## Crystals of space group P-3m1 that contain tellurium: density, formation energy and volume per atom

For 15 crystals of space group P-3m1 that contain tellurium, the table gives the density, formation energy and volume per atom as calculated with PBEsol in Quantum ESPRESSO.

| crystal | density (g/cm³) | formation energy (eV/atom) | volume per atom (Å³) |
|---|---|---|---|
| K3NaTe2O8 | 3.6 | -1.3465 | 17.48 |
| Ba2ZrTiTe6 | 6.2 | -1.1268 | 31.57 |
| Mg3Te2S | 4.4 | -0.9804 | 22.85 |
| SrAg2Te2 | 6.6 | -0.6952 | 28.10 |
| Ba2NbSbTe6 | 6.2 | -0.6878 | 33.41 |
| Mg2ZnTe3 | 5.6 | -0.5698 | 24.75 |
| Sr2NbSbTe6 | 5.7 | -0.5509 | 33.95 |
| Pb3Te2S | 8.2 | -0.4204 | 30.53 |
| HgPt2Te3 | 11.1 | -0.3073 | 24.21 |
| HgPd2Te3 | 9.2 | -0.2899 | 23.90 |
| GeSn2Te2Se | 6.5 | -0.2709 | 27.63 |
| Ga2Ge2Te5 | 6.6 | -0.1363 | 25.97 |
| Hg6Te5Se | 10.1 | -0.0606 | 26.38 |
| MnZnTe2 | 6.8 | -0.0498 | 22.81 |
| NbPb2SbTe6 | 6.9 | 0.0244 | 33.33 |

In the table, NbPb2SbTe6 has the highest formation energy, at 0.0244 eV/atom, and K3NaTe2O8 has the lowest formation energy, at -1.3465 eV/atom. The formation energy and the density tend to rise together. Compare MnZnTe2 with HgPt2Te3: the formation energy is -0.0498 eV/atom and -0.3073 eV/atom, so MnZnTe2 has the higher formation energy. The density of MnZnTe2 (6.8 g/cm³) is nevertheless lower than that of HgPt2Te3 (11.1 g/cm³). The same deviation also occurs for Ga2Ge2Te5 and Pb3Te2S. With -0.1363 eV/atom, Ga2Ge2Te5 has the higher formation energy of the two (Pb3Te2S: -0.4204 eV/atom), yet its density of 6.6 g/cm³ is lower than the 8.2 g/cm³ of Pb3Te2S.